**Crystals of space group P3m1 compared by longitudinal speed of sound, elastic constant C13 and elastic constant C12**

Calculations with PBEsol, run in VASP, supplied the longitudinal speed of sound, elastic constant C13 and elastic constant C12 of the 10 crystals of space group P3m1 collected in the table below.

```
crystal,longitudinal speed of sound (km/s),C13 (GPa),C12 (GPa)
TiVCN,9.416,152,175.1
NbSiC2,7.994,119,126.7
Mg2ZnCdS4,5.193,45,51.4
Al4Sb3As,4.833,29,38.8
Mg2ZnCdSe4,4.109,37,42.8
Be2Cd2TeSe3,4.024,38,38.9
Zn3Te2Se,3.939,32,36.9
BeCd5Te4Se2,3.430,32,36.3
MgBeHg2Te4,3.142,29,33.1
Hg2TeS,2.879,34,41.0
```

The longitudinal speed of sound spans a range from 2.879 km/s for Hg2TeS up to 9.416 km/s for TiVCN. There is a general trend linking the two properties. Crystals whose longitudinal speed of sound is higher mostly have an elastic constant C12 that is higher too. Zn3Te2Se and Hg2TeS go against the tendency: Zn3Te2Se has the higher longitudinal speed of sound of the two (3.939 km/s against 2.879 km/s), while its elastic constant C12 is lower (36.9 GPa against 41.0 GPa). Taken as a group, the 5 crystals that contain tellurium reach an average longitudinal speed of sound of 3.483 km/s, whereas the rest average 6.309 km/s.